For 14 crystals of four elements, the formation energy, net spin moment per atom and volume per atom listed here were calculated with PBE+U, using VASP.

| crystal | formation energy (eV/atom) | net moment per atom (μB) | volume per atom (Å³) |
|---|---|---|---|
| Ba3Ta2VO9 (P-3m1) | -3.34 | 0.200 | 14.1 |
| Rb3Ti7VO17 (Cm) | -3.21 | 0.071 | 13.6 |
| K3MgFe2F9 (Cmmm) | -3.06 | 0.000 | 14.2 |
| CaV2Si2O8 (P-3c1) | -2.98 | 0.308 | 14.3 |
| GdWBrO4 (P-1) | -2.65 | 1.000 | 19.3 |
| Ba4CrRuO8 (P4/mmm) | -2.60 | 0.000 | 15.5 |
| SrCoGeO4 (Pnma) | -2.31 | 0.000 | 14.5 |
| Na2VWO6 (Pnn2) | -2.30 | 0.100 | 12.3 |
| Sr3NiIrO6 (R-3c) | -2.29 | 0.229 | 13.9 |
| MnIn6Si2O9 (Fm-3m) | -1.94 | 0.167 | 14.7 |
| Ga2Fe2Bi2O9 (Pbam) | -1.88 | 0.000 | 13.9 |
| K2Mn3GaO8 (C2/m) | -1.83 | 0.714 | 13.0 |
| Mn2InMo4O17 (P-3m1) | -1.75 | 0.357 | 15.8 |
| VAgTe3O12 (P2) | -1.42 | 0.000 | 13.6 |

No clear connection between the net spin moment per atom and the volume per atom appears in these data.